### Calculated density of states near the Fermi level and distance to the site's neighbours of point defects in crystals that contain carbon

For 17 point defects in crystals that contain carbon, the density of states near the Fermi level and distance to the site's neighbours were calculated with PBEsol, using VASP. The values are collected below.

```
crystal     crystal structure                      defect  DOS within 0.4 eV of the Fermi level (states/eV per atom)  mean distance to neighbours (Å)
Zr4CN3                   P2/m  Cl-doped, cell of 32 atoms                                                      0.260                           2.4844
Ti4AlGaC2               P-6m2  Si-doped, cell of 32 atoms                                                      0.430                           2.3044
Zr2HfCN2                P-3m1   S-doped, cell of 24 atoms                                                      0.296                           2.4542
ScTaC2                   R-3m   W-doped, cell of 28 atoms                                                      0.174                           2.1788
ZrWCO                     R3m  Hf-doped, cell of 28 atoms                                                      0.335                           2.1974
Hf5TiC2N4                C2/m                      20% Zr                                                      0.281                           2.2894
Hf2Ti3CN4                 R3m                       25% S                                                      0.386                           2.5800
TaVC2                  P4/mmm   O-doped, cell of 32 atoms                                                      0.481                           2.2784
W2Si3C5                  P3m1                       20% N                                                      0.411                           2.0272
Ti2NbAs2C                P3m1  Mn-doped, cell of 24 atoms                                                      0.581                           2.4398
Hf2InC               P6_3/mmc                      25% Ta                                                      0.316                           2.2015
Ta4CN                   P-3m1   B-doped, cell of 24 atoms                                                      0.330                           2.2043
Sr2Sc2As2C              P-6m2   N-doped, cell of 28 atoms                                                      0.379                           2.2583
TaWCN                    Pmm2                      25% Si                                                      0.155                           2.3456
Ti3AlC                  Pm-3m  Si-doped, cell of 40 atoms                                                      0.664                           2.8766
Nb4InC3              P6_3/mmc                      25% Zn                                                      0.283                           2.9834
Hf2MoSiC4                P3m1   N-doped, cell of 32 atoms                                                      0.299                           2.0483
```

Of the crystals in the table, Si-doped Ti3AlC has the highest density of states near the Fermi level, 0.664 states/eV per atom, and TaWCN with 25% Si the lowest, 0.155 states/eV per atom. In this table the density of states near the Fermi level and the distance to the site's neighbours show no clear relation. The mean density of states near the Fermi level is 0.468 states/eV per atom for the 5 crystals that contain titanium and 0.310 states/eV per atom for those that do not.